I ran r2SCAN calculations in the unnamed plane-wave code for 8 crystals of space group P-3m1, and the table gives the density, formation energy and density of states near the Fermi level that came out of them. The mean atomic mass is given by the formula and does not depend on the calculations.

| crystal | density (g/cm³) | mean atomic mass (u) | formation energy (eV/atom) | DOS within 0.2 eV of the Fermi level (states/eV per atom) |
|---|---|---|---|---|
| Ta2NbGe3 | 10.39 | 112.12 | 0.004 | 0.609 |
| PtAs2 | 10.30 | 114.97 | -0.205 | 0.414 |
| Hg2PbSe2S | 9.05 | 133.06 | -0.278 | 0.137 |
| Al3NiRu2 | 7.44 | 56.96 | -0.780 | 0.218 |
| SrCd2Si2 | 4.83 | 73.72 | -0.036 | 0.635 |
| VCo2Si6 | 4.64 | 37.48 | -0.287 | 0.337 |
| SrAl2Ge2 | 4.12 | 57.37 | -0.492 | 0.060 |
| CaAl2Ge2 | 3.69 | 47.86 | -0.483 | 0.062 |

Crystals with a higher formation energy mostly have a higher density of states near the Fermi level as well. Compare CaAl2Ge2 with Al3NiRu2. Although CaAl2Ge2 has the higher formation energy, -0.483 eV/atom against -0.780 eV/atom, its density of states near the Fermi level of 0.062 states/eV per atom is lower than that of Al3NiRu2, 0.218 states/eV per atom. I find the highest density of states near the Fermi level for SrCd2Si2, 0.635 states/eV per atom, and the lowest for SrAl2Ge2, 0.060 states/eV per atom. If I take the 3 crystals that contain aluminium, their densities of states near the Fermi level average 0.113 states/eV per atom. For the rest of the table the average is 0.426 states/eV per atom.